Table of maximum atomic spin moment, distance to the site's neighbours and change in volume per atom for point defects in crystals that contain gallium

Table below has 10 point defects in crystals that contain gallium. Columns: maximum atomic spin moment, distance to the site's neighbours and change in volume per atom. All values calculated with PBEsol in the unnamed plane-wave code.

| crystal | crystal structure | defect | max. spin moment of an atom (μB) | mean distance to neighbours (Å) | change in volume (%) |
|---|---|---|---|---|---|
| InGaZnO4 | R3m | Mn-doped, cell of 28 atoms | 3.99 | 2.028 | 0.7 |
| GaFeCo2 | Heusler | Ni-doped, cell of 32 atoms | 2.79 | 2.458 | 0.3 |
| GaN | zinc blende | 6.25% Cr | 2.22 | 1.932 | 0.2 |
| GaCuSe2 | I-42d | Ru-doped, cell of 40 atoms | 1.53 | 2.422 | 0.7 |
| Ga2TeS2 | I4_1md | Sb-doped, cell of 40 atoms | 0.35 | 2.623 | -0.2 |
| LaGaO3 | R-3c | 4.17% P | 0.32 | 2.225 | 3.7 |
| GaP | zinc blende | 6.25% Se | 0.24 | 2.578 | 1.6 |
| GaAgO2 | Pna2_1 | P-doped, cell of 32 atoms | 0.16 | 2.309 | 2.2 |
| AlGaP2Se8 | C2 | 6.25% Cl | 0.16 | 2.549 | 1.7 |
| Sc2AlGaO6 | Cm | Cl-doped, cell of 40 atoms | 0.15 | 2.512 | 3.4 |

LaGaO3 with 4.17% P has the largest change in volume per atom in the table, 3.7 %. Sb-doped Ga2TeS2 has the smallest, -0.2 %. As maximum atomic spin moment goes up, change in volume per atom mostly goes down. A few rows do not fit. Mn-doped InGaZnO4 is an exception with respect to Sb-doped Ga2TeS2. Its maximum atomic spin moment is larger (3.99 μB against 0.35 μB), but its change in volume per atom is larger (0.7 % against -0.2 %). Mean change in volume per atom for the 4 crystals that contain oxygen: 2.5 %. For the rest: 0.7 %.